For this screening we calculated the minimum direct gaps of 7 crystals that contain aluminium using PBE+U as implemented in Quantum ESPRESSO 7.5, and the results are collected in the table. We took structures that had already been relaxed with PBE. The column with the mean atomic mass needs no calculation, since it follows from the chemical formula. Keep in mind that these calculations say nothing about whether every crystal here can be made. Some are known only on paper.

```
crystal     structure  minimum direct gap (eV)  mean atomic mass (u)
MgZnAl4O8       F-43m                     4.46                 23.26
AlGaCu2Se4      P-3m1                     0.86                 67.46
AlGaCu2O4       P-3m1                     2.77                 35.97
AlInCu2O4        C2/m                     1.52                 41.61
AlGaCu2S4       P-3m1                     1.36                 44.00
AlGaCu2O4        C2/m                     1.94                 35.97
ScAlCu2O4        C2/m                     2.48                 32.88
```

MgZnAl4O8 stands out with the largest minimum direct gap in the table (4.46 eV), and AlGaCu2Se4 has the smallest minimum direct gap (0.86 eV). There is a general tendency for a larger minimum direct gap to come with a lower mean atomic mass, with some exceptions. Not every crystal fits, though. AlGaCu2O4 (P-3m1) has a minimum direct gap of 2.77 eV against 2.48 eV for ScAlCu2O4, but its mean atomic mass, at 35.97 u, is higher than the 32.88 u of ScAlCu2O4. For the 4 entries that contain gallium, the mean minimum direct gap comes to 1.73 eV, while the remaining crystals average 2.82 eV. A clean group trend shows up in AlGaCu2O4 (P-3m1) 2.77 eV, AlGaCu2S4 1.36 eV, AlGaCu2Se4 0.86 eV. As one element moves down its group, the minimum direct gap goes down each time.